I calculated mean nearest-neighbour distance, density and band gap for 8 crystals that contain selenium with PBE+D3, using VASP. The results are collected in the table below.

```
crystal     structure  mean nearest-neighbour distance (Å)  density (g/cm³)  band gap (eV)
MgGeSeC          Pmm2                                 2.16             4.27            0.3
Mg3Cd3Se5S       P3m1                                 2.56             4.34            1.2
GaSe            P-6m2                                 2.46             4.93            0.7
GaInSe2        P6_3mc                                 2.58             5.17            0.3
Ga4Te3Se         P3m1                                 2.54             5.20            0.3
CdSe         wurtzite                                 2.65             5.55            0.6
Cd2TeSe          P3m1                                 2.70             5.66            0.2
Hg4Te2SeS        Pmm2                                 2.67             7.76            0.0
```

I find the highest density for Hg4Te2SeS (7.76 g/cm³) and the lowest for MgGeSeC (4.27 g/cm³). Crystals with a larger mean nearest-neighbour distance mostly have a higher density as well.

This does not hold for Mg3Cd3Se5S and GaSe. Although Mg3Cd3Se5S has the larger mean nearest-neighbour distance (2.56 Å against 2.46 Å), its density of 4.34 g/cm³ is lower than that of GaSe, 4.93 g/cm³. The mean density is 6.21 g/cm³ for the 3 crystals that contain tellurium and 4.85 g/cm³ for those that do not. Although the mean nearest-neighbour distance of CdSe (2.65 Å) is close to that of Hg4Te2SeS (2.67 Å), their densities differ clearly, at 5.55 g/cm³ and 7.76 g/cm³.